Calculated mean nearest-neighbour distance and density for crystals of space group R-3m

Below are 9 crystals of space group R-3m. For each, the table gives mean nearest-neighbour distance and density as calculated with rSCAN in VASP.

| crystal | mean nearest-neighbour distance (Å) | density (g/cm³) |
|---|---|---|
| NaSbTe2 | 3.132 | 5.219 |
| MgZnO2 | 2.104 | 5.341 |
| Zr2Ti4NbN7 | 2.174 | 6.428 |
| Ti3Nb2N5 | 2.130 | 6.662 |
| Nb5C2N3 | 2.197 | 8.062 |
| Hf3Ge3N8 | 1.977 | 8.797 |
| NiCu | 2.478 | 9.363 |
| AgW3 | 2.655 | 17.229 |
| Au | 2.893 | 18.613 |

No clear trend connects density with mean nearest-neighbour distance for these crystals.